The table below lists the lattice parameter c, volume per atom and transverse speed of sound of 19 crystals with the hcp structure, as I calculated them with PET-OMAD-S in UPET 0.3.1.

```
crystal   c (Å)  volume per atom (Å³)  transverse speed of sound (km/s)
Be       3.5511                 7.821                               8.4
Os       4.3062                13.875                               3.2
Rh       4.3375                13.475                               3.2
Tc       4.3606                13.995                               3.0
Ir       4.4173                14.039                               2.8
Re       4.4420                14.560                               2.5
Pd       4.5589                14.599                               1.7
Ti       4.5847                16.716                               3.2
Ag       4.7196                16.641                               1.9
Li       4.9704                20.254                               2.8
Hf       4.9872                21.715                               1.8
Sc       5.0767                23.631                               2.8
Zr       5.1105                22.458                               2.1
Mg       5.1524                22.413                               3.3
Lu       5.4471                27.046                               1.6
Y        5.5825                31.326                               2.1
Pb       5.7386                29.997                               0.8
Sr       6.8535                52.112                               1.5
Ba       7.1126                58.326                               1.1
```

Crystals with a larger volume per atom mostly have a larger lattice parameter c as well. The tendency does not hold for Sc and Mg. The volume per atom of Sc is larger (23.631 Å³ against 22.413 Å³), but its lattice parameter c (5.0767 Å) is smaller than that of Mg (5.1524 Å). Of the crystals listed, Ba has the largest lattice parameter c (7.1126 Å) and Be the smallest lattice parameter c (3.5511 Å).